Debye temperature, volume per atom and Poisson's ratio of crystals of space group C2 from calculation

The table lists 10 crystals of space group C2 with their Debye temperature, volume per atom and Poisson's ratio, calculated with PET-OMat-S in UPET.

| crystal | elastic Debye temperature (K) | volume per atom (Å³) | Poisson's ratio |
|---|---|---|---|
| Ti3GeO8 | 365 | 23.95 | 0.40 |
| CdAg2SiSe2S2 | 206 | 24.52 | 0.36 |
| AlIn3Ag4Se8 | 182 | 28.02 | 0.36 |
| CoCu2SnTe4 | 179 | 28.22 | 0.33 |
| Li2In2SeS3 | 246 | 24.20 | 0.30 |
| Mg2Si2As3P | 351 | 23.34 | 0.29 |
| TaNbC2 | 506 | 12.33 | 0.29 |
| YScIn2N4 | 527 | 13.13 | 0.25 |
| Ti3TaSi4Ge4 | 504 | 15.26 | 0.21 |
| WSiGe2O8 | 261 | 17.33 | -0.03 |

Ti3GeO8 has the highest Poisson's ratio in the table, 0.40, and WSiGe2O8 the lowest, -0.03. A larger volume per atom tends to go with a higher Poisson's ratio in this table. The tendency does not hold for CoCu2SnTe4 and Ti3GeO8. Although CoCu2SnTe4 has the larger volume per atom, 28.22 Å³ compared with 23.95 Å³, its Poisson's ratio of 0.33 is lower than the 0.40 of Ti3GeO8. A mean Poisson's ratio of 0.19 holds for the 3 crystals that contain germanium, against 0.31 for the rest.